Using CP2K with LDA, I calculated the minimum direct gap and electron affinity of 11 films that contain aluminium, as listed below. The crystal structures had been relaxed with PBE before these calculations.

```
crystal            crystal structure    film  minimum direct gap (eV)  electron affinity (eV)
Al2Ga3Sb5(11-20)                 R3m   4.4 Å                     1.32                   4.027
Al5AsP4(11-20)                   R3m   7.8 Å                     1.43                   4.485
AlP(11-20)                  wurtzite  15.5 Å                     1.86                   3.997
Al2AsP(11-20)                   P3m1   9.9 Å                     1.83                   4.033
AlGa2P3(11-20)                  P3m1   3.9 Å                     2.05                   3.971
K2NaAlAs2(010)                  Ibam   7.6 Å                     0.96                   1.522
Al2Ga3P5(100)                  I-4m2   3.9 Å                     2.01                   3.988
NaAlAsI(110)                    Fmmm  11.7 Å                     0.67                   3.842
Al2Ga2AsP3(11-20)                R3m   7.9 Å                     1.53                   4.356
Al2SbP(11-20)                    R3m   8.3 Å                     1.22                   4.352
AlBSbAs(11-20)                   R3m   3.9 Å                     1.15                   4.183
```

Across these crystals, knowing the electron affinity told little about the minimum direct gap.